Listed here are the distance to the site's neighbours and substitution energy of 11 point defects in crystals that contain silicon, each value calculated with r2SCAN in the unnamed code.

\begin{tabular}{lrrrr}
\hline
crystal & crystal structure & defect & mean distance to neighbours (Å) & substitution energy (eV) \\
\hline
WMoSi4 & P2 & Nb-doped, cell of 36 atoms & 2.63 & -0.9 \\
Si7C & C2/m & B-doped, cell of 32 atoms & 2.08 & -0.7 \\
YSi2 & I4\_1/amd & Ga-doped, cell of 54 atoms & 2.39 & -0.4 \\
TiSiGe & F222 & Al-doped, cell of 36 atoms & 2.75 & 0.1 \\
ZrHfTi2Si4 & P-1 & Ge-doped, cell of 32 atoms & 2.68 & 0.3 \\
Fe6Si & R-3m & Ru-doped, cell of 28 atoms & 2.52 & 0.4 \\
FeSi & CsCl type & Ni-doped, cell of 32 atoms & 2.39 & 0.5 \\
HfNi2Si2 & I4/mmm & Mn-doped, cell of 25 atoms & 2.25 & 1.1 \\
Cu2SiS3 & Cc & Bi-doped, cell of 36 atoms & 2.64 & 2.0 \\
CoSi & P2\_13 & Nb-doped, cell of 32 atoms & 2.62 & 2.7 \\
WSi2 & P6\_222 & Sb-doped, cell of 27 atoms & 2.72 & 3.5 \\
\hline
\end{tabular}

No crystal here has a substitution energy above that of Sb-doped WSi2 (3.5 eV) or below that of Nb-doped WMoSi4 (-0.9 eV). The substitution energy and the distance to the site's neighbours do not appear to be related in any clear way here.